**Electron affinity, ionisation energy and minimum direct gap of films with (010) faces**

13 films with (010) faces listed. Their electron affinity, ionisation energy and minimum direct gap were calculated with r2SCAN, run in the unnamed code. Structures were relaxed beforehand with a different method, PBE.

```
crystal           crystal structure                     film  electron affinity (eV)  ionisation energy (eV)  minimum direct gap (eV)
GaIn5As6(010)                    Cm                   13.0 Å                   4.293                    5.07                    0.781
ZrO2(010)                    P2_1/c                   10.5 Å                   1.272                    3.77                    2.498
Ga2InAs3(010)                  Imm2                   12.5 Å                   4.165                    5.16                    0.997
SiGe2Pb(010)                     Cm                    4.2 Å                   4.323                    4.81                    0.855
GaIn2Sb2As(010)                  Cm                    4.5 Å                   3.739                    5.15                    1.702
BaAu2PbO4(010)                 C2/m                    3.8 Å                   4.843                    5.63                    0.843
GeSn(010)                    P2_1/m          8.8 Å, H-capped                   3.828                    4.66                    0.832
K2Au2GeSe4(010)                   –  10 Å, Se at the surface                   3.592                    5.33                    1.815
Na3ScCl6(010)                P2_1/c                   14.4 Å                   3.640                    7.43                    3.793
Ag4GeCS6(010)                    Cm                   17.7 Å                   4.738                    5.73                    1.033
Nb2Se3(010)                  P2_1/m                    3.4 Å                   4.651                    4.82                    0.177
Al2Ga3SbAs4(010)               Imm2                    8.3 Å                   3.972                    5.07                    1.248
SiGe(010)                      Amm2         13.9 Å, H-capped                   3.477                    4.55                    1.093
```

Largest value of electron affinity is for BaAu2PbO4(010) (4.843 eV). Smallest is for ZrO2(010) (1.272 eV). Trend: larger minimum direct gap, smaller electron affinity. It holds for most rows, not all. Not all pairs follow. For Ag4GeCS6(010), minimum direct gap is 1.033 eV and electron affinity is 4.738 eV. For GeSn(010), minimum direct gap is 0.832 eV and electron affinity is 3.828 eV. So the larger minimum direct gap comes with the larger electron affinity here. Same for GaIn2Sb2As(010) and SiGe(010). GaIn2Sb2As(010) has the larger minimum direct gap, 1.702 eV against 1.093 eV. Its electron affinity of 3.739 eV is still larger than the 3.477 eV of SiGe(010).